**Table of density of states near the Fermi level and maximum atomic spin moment for point defects in crystals that contain chromium**

Here are 9 point defects in crystals that contain chromium. The density of states near the Fermi level and maximum atomic spin moment in each row come from LDA calculations run in CP2K. Structure relaxation was done separately, with PBEsol.

| crystal | crystal structure | defect | DOS within 0.4 eV of the Fermi level (states/eV per atom) | max. spin moment of an atom (μB) |
|---|---|---|---|---|
| Cr4InAgSe8 | F-43m | Ag-on-Se antisite (next to 3 Cr and 1 In), cell of 28 atoms | 0.20 | 3.311 |
| Cr2CuSe4 | spinel | Bi-doped, cell of 28 atoms | 0.31 | 3.183 |
| Cr5P4I4 | P3m1 | Te-doped, cell of 26 atoms | 0.37 | 3.014 |
| Cr2Se3 | R-3 | Cr vacancy (site 3 of 3), cell of 29 atoms | 0.46 | 2.986 |
| Ti2CrN3 | Immm | 25% Bi | 0.42 | 2.694 |
| CrMoN2 | P6_3/mmc | Cr vacancy, cell of 31 atoms | 0.53 | 1.087 |
| CrFeB4 | P-6m2 | B vacancy (site 1 of 2), cell of 23 atoms | 0.52 | 0.688 |
| ZrTi3CrN5 | I4mm | 16.7% Sn | 0.69 | 0.000 |
| CrMo2N3 | P-6m2 | N interstitial, cell of 25 atoms | 0.55 | 0.000 |

Crystals with a larger maximum atomic spin moment mostly have a lower density of states near the Fermi level. Compare the Cr vacancy in Cr2Se3 and Ti2CrN3 with 25% Bi. The maximum atomic spin moment of the Cr vacancy in Cr2Se3 is larger, 2.986 μB against 2.694 μB, but its density of states near the Fermi level is higher: 0.46 states/eV per atom against 0.42 states/eV per atom. The density of states near the Fermi level ranges from 0.20 states/eV per atom for the Ag-on-Se antisite in Cr4InAgSe8 up to 0.69 states/eV per atom for ZrTi3CrN5 with 16.7% Sn.